This table contains reflectance at 589 nm, refractive index at 193 nm, extinction coefficient at 589 nm and Young's modulus of 9 crystals with the cubic perovskite structure that contain oxygen. The values come from PBEsol calculations run in GPAW 26.7.0.

```
crystal  reflectance at 589 nm (%)  refractive index at 193 nm  extinction coefficient at 589 nm  Young's modulus (GPa)
HfGeO3                        29.6                        1.29                              0.29                 204.77
ZrGeO3                        30.3                        1.46                              0.27                 185.13
SrGeO3                        13.9                        2.41                              0.24                 323.97
TiGeO3                        32.1                        1.39                              0.06                 230.81
PbTiO3                        28.4                        2.32                              0.03                 252.83
CaTiO3                        21.0                        2.16                              0.00                 277.86
GeSiO3                        23.6                        1.89                              0.00                 354.20
GeSnO3                        26.3                        0.84                              0.00                 203.29
SrSiO3                        11.6                        2.37                              0.00                 387.79
```

The Young's modulus ranges from 185.13 GPa for ZrGeO3 to 387.79 GPa for SrSiO3. A higher Young's modulus mostly goes with a lower reflectance at 589 nm in this table. The tendency does not hold for TiGeO3 compared with GeSnO3. With Young's modulus values of 230.81 GPa and 203.29 GPa, their reflectances at 589 nm are 32.1 % and 26.3 %, so the reflectance at 589 nm of TiGeO3 is higher. Replacing one element by the next member of its group does not shift the Young's modulus consistently: TiGeO3 230.81 GPa, ZrGeO3 185.13 GPa, HfGeO3 204.77 GPa.